**Calculated volume per atom and minimum direct gap of crystals that contain germanium**

The following volume per atom and minimum direct gap of 15 crystals that contain germanium come from calculations I ran in SIESTA with PBEsol. The mean atomic mass needs no calculation. I derived it from the formula of each crystal.

```
crystal                    mean atomic mass (u)  volume per atom (Å³)  minimum direct gap (eV)
GeO2 (Fd-3m)                               34.9                 21.53                    2.093
SiGe2SnO8 (P2)                             35.0                  9.68                    1.701
MgSi2GeO7 (C2)                             24.1                 10.42                    3.736
ZrGeO3 (cubic perovskite)                  42.4                 13.72                    1.780
ZnAl2GeO6 (I4/m)                           28.8                 10.41                    0.666
La2MgGeO6 (R-3)                            47.1                 11.79                    4.369
Cs2GeF6 (Fm-3m)                            50.3                 19.09                    6.142
Si5GeN8 (Pm)                               23.2                 10.88                    4.034
Ge2TeSe (R-3m)                             88.0                 24.36                    0.267
CdGeP2 (I-42d)                             61.7                 22.31                    0.776
ZnGa2GeO6 (I4/m)                           37.3                 10.68                    0.413
Ge2Bi2Se5 (Cm)                            106.5                 27.01                    0.387
Zr2TiGeO8 (Cm)                             35.9                 13.16                    3.430
Li2CdGeTe4 (I-42m)                         88.7                 30.89                    0.702
TlAgGeF6 (F-43m)                           55.4                 17.16                    2.816
```

At the top end of volume per atom is Li2CdGeTe4 with 30.89 Å³. At the bottom end is SiGe2SnO8 with 9.68 Å³. On the whole, the mean atomic mass rises with the volume per atom, though not for every pair. GeO2 and La2MgGeO6 go against this: GeO2 has the larger volume per atom of the two (21.53 Å³ against 11.79 Å³), yet its mean atomic mass is lower (34.9 u against 47.1 u).